So what we're looking at is distance to the site's neighbours and maximum gap near the Fermi level for 8 point defects in crystals that contain oxygen, all calculated with PBE in VASP.

```
crystal,crystal structure,defect,mean distance to neighbours (Å),max. gap near the Fermi level (eV)
BaSnO3,cubic perovskite,"K-doped, cell of 40 atoms",3.015,0.4
YTaO4,P2/c,"Lu-doped, cell of 24 atoms",2.368,4.1
Li2NbSbO6,R3,"Cd-doped, cell of 40 atoms",2.347,2.4
TiO2,Pnma,"Sn-doped, cell of 24 atoms",2.014,2.8
W3MoO12,P4mm,"Ta-doped, cell of 32 atoms",1.939,0.2
WO3,P4/ncc,25% V,1.825,0.5
InGaZnO4,R3m,25% Si,1.780,1.1
SiCO4,C222_1,6.25% N,1.419,4.8
```

Among these crystals, SiCO4 with 6.25% N has the largest maximum gap near the Fermi level, 4.8 eV, while Ta-doped W3MoO12 has the smallest, 0.2 eV. So here the maximum gap near the Fermi level doesn't follow the distance to the site's neighbours in any obvious way.